The table below lists the density of states near the Fermi level, maximum atomic orbital moment and net spin moment per atom of 13 crystals of two elements, calculated with r2SCAN+SOC in VASP. Structures used here had been relaxed beforehand with PBEsol.

```
crystal             DOS within 0.2 eV of the Fermi level (states/eV per atom)  max. orbital moment of an atom (μB)  net moment per atom (μB)
CeSi (Pnma)                                                             2.186                                 0.29                      0.51
TaFe3 (Cu3Au type)                                                      0.849                                 0.09                      1.21
CoCu5 (C2/m)                                                            0.362                                 0.07                      0.31
NbFe3 (Cu3Au type)                                                      0.838                                 0.07                      1.20
TiCo (CsCl type)                                                        0.625                                 0.04                      0.45
MnPt7 (Cmmm)                                                            1.008                                 0.03                      0.64
MnCo (CsCl type)                                                        0.732                                 0.02                      2.03
GdZn (CsCl type)                                                        0.659                                 0.02                      3.83
Mn3Ge (P6_3/mmc)                                                        0.787                                 0.02                      1.39
MnB (Cmcm)                                                              0.294                                 0.01                      1.01
CrS (NiAs type)                                                         0.493                                 0.01                      1.53
MnSe (NiAs type)                                                        0.498                                 0.01                      2.23
MnS (rock salt)                                                         0.342                                 0.00                      2.36
```

Net spin moment per atom ranges from 0.31 μB for CoCu5 up to 3.83 μB for GdZn. Crystals with a larger maximum atomic orbital moment mostly have a smaller net spin moment per atom, though not in every case.

Against the tendency, TaFe3 shows a larger maximum atomic orbital moment than TiCo (0.09 μB vs. 0.04 μB), while its net spin moment per atom is larger (1.21 μB vs. 0.45 μB). Another departure from the trend involves MnCo and MnB. Although the maximum atomic orbital moment of MnCo is larger (0.02 μB versus 0.01 μB), its net spin moment per atom of 2.03 μB is larger than the value of 1.01 μB for MnB.